For 12 crystals that contain sulfur, the volume per atom, band gap and density were obtained from AM05 calculations carried out with VASP, and the results are collected in the following table. The mean atomic mass given in the table is derived from the composition rather than from the calculations.

```
crystal     structure  volume per atom (Å³)  band gap (eV)  density (g/cm³)  mean atomic mass (u)
CoNiS2           R-3m                  14.6           0.00              5.2                    45
Nb2CS        P6_3/mmc                  13.5           0.00              7.1                    57
MgSnPb4S6        P2/m                  24.1           0.00              6.7                    97
Ge3SnS4          C2/m                  20.3           0.00              4.7                    58
HfSn3Se2S6         Cm                  24.2           0.42              5.1                    74
CdPbS2           C2/m                  22.8           0.56              7.0                    96
ZrSn3S8          R-3m                  23.5           0.64              4.1                    59
Cd4Se3S            Cm                  27.7           0.69              5.4                    90
TiSnPb2S6        Amm2                  28.3           0.98              4.5                    77
VCu3S4          P-43m                  19.1           1.05              4.0                    46
MgCdS2             Cm                  23.9           2.11              3.5                    50
ZnS            P6_3mc                  19.4           2.20              4.2                    49
```

As a rule, those crystals whose density is higher have a band gap that is smaller. An exception is CdPbS2 compared with Ge3SnS4. Its density is higher: 7.0 g/cm³ versus 4.7 g/cm³. Its band gap is larger: 0.56 eV versus 0.00 eV.